Listed are 13 crystals that contain arsenic with their isotopically pure lattice thermal conductivity at 300 K and minimum direct gap, all calculated with PBEsol as implemented in the unnamed code.

| crystal | structure | lattice thermal conductivity at 300 K, single isotopes (W/(m K)) | minimum direct gap (eV) |
|---|---|---|---|
| ZnGeAs2 | I-42d | 18 | 0.2 |
| GaIn4As2P3 | Imm2 | 17 | 0.2 |
| Al2In3As5 | R3m | 15 | 0.2 |
| In3AsP2 | P-4m2 | 26 | 0.2 |
| GaAs | zinc blende | 38 | 0.4 |
| RhAs2 | P2_1/c | 29 | 0.5 |
| AlGa2Sb2As | Imm2 | 22 | 0.5 |
| Ga3As2P | I-4m2 | 31 | 0.8 |
| IrAs2 | P2_1/c | 31 | 1.0 |
| Al3Ga2As5 | I-4m2 | 32 | 1.1 |
| Al3InAs4 | Amm2 | 23 | 1.1 |
| Al5GaAs6 | P3m1 | 42 | 1.3 |
| Mg2AsN3 | Cmc2_1 | 39 | 2.8 |

As a rule, though not strictly, isotopically pure lattice thermal conductivities at 300 K and minimum direct gaps rise together in this table. The tendency does not hold for GaAs and Al3InAs4. With a higher isotopically pure lattice thermal conductivity at 300 K (38 W/(m K) against 23 W/(m K)), GaAs still has a smaller minimum direct gap (0.4 eV against 1.1 eV).